Computed lattice parameter c and volume per atom of selected crystals of the NiAs type that contain sulfur

Calculations with HSE06 in the unnamed code supplied the lattice parameter c and volume per atom shown below for 7 crystals of the NiAs type that contain sulfur.

| crystal | c (Å) | volume per atom (Å³) |
|---|---|---|
| CoS | 5.2819 | 12.232 |
| VS | 6.0436 | 12.870 |
| NiS | 5.2318 | 13.008 |
| TiS | 6.4490 | 14.410 |
| TaS | 6.6754 | 15.107 |
| NbS | 6.5961 | 15.248 |
| HfS | 7.0653 | 16.842 |

Of the crystals listed, HfS has the largest volume per atom, at 16.842 Å³, and CoS the smallest, at 12.232 Å³. On the whole, the volume per atom is larger where the lattice parameter c is larger. The tendency does not hold for CoS and NiS. With a lattice parameter c of 5.2819 Å, CoS exceeds NiS (5.2318 Å), while its volume per atom of 12.232 Å³ is smaller than the 13.008 Å³ of NiS.